The following table contains the effective electron mass, mean nearest-neighbour distance, refractive index and minimum optical phonon frequency of 11 crystals that contain boron. All values are calculated, using r2SCAN in the unnamed code.

```
crystal	structure	electron mass (mₑ)	mean nearest-neighbour distance (Å)	long-wavelength refractive index	min. optical phonon at Γ (cm⁻¹)
RbBF4	Cmcm	0.63	1.64	1.30	11.25
NaBF4	Cmcm	0.63	1.55	1.33	40.54
MgSnB2O6	R-3	0.68	1.52	1.78	218.03
SiBPN4	R3	1.56	1.49	1.89	199.22
BSbO4	I4_1/amd	0.30	1.57	2.04	152.64
LiPbBO4	I-4	0.61	1.63	2.04	165.73
Al3BN4	Cmc2_1	0.56	1.73	2.10	239.46
Al2BN3	P6_3mc	0.49	1.72	2.12	124.13
LiBS2	I-42d	0.42	2.06	2.26	165.86
Sc3BN4	Cmc2_1	0.71	1.86	2.67	-377.02
Cu2B2SeS3	C2	0.44	2.04	2.84	89.63
```

A larger mean nearest-neighbour distance generally goes together with a higher refractive index in this table. Comparing RbBF4 with SiBPN4 gives a counterexample. The mean nearest-neighbour distance is larger for RbBF4 (1.64 Å against 1.49 Å), while the refractive index is lower (1.30 against 1.89).

Negative values in the phonon table denote imaginary frequencies. Their presence indicates that the structure is not stable in this form.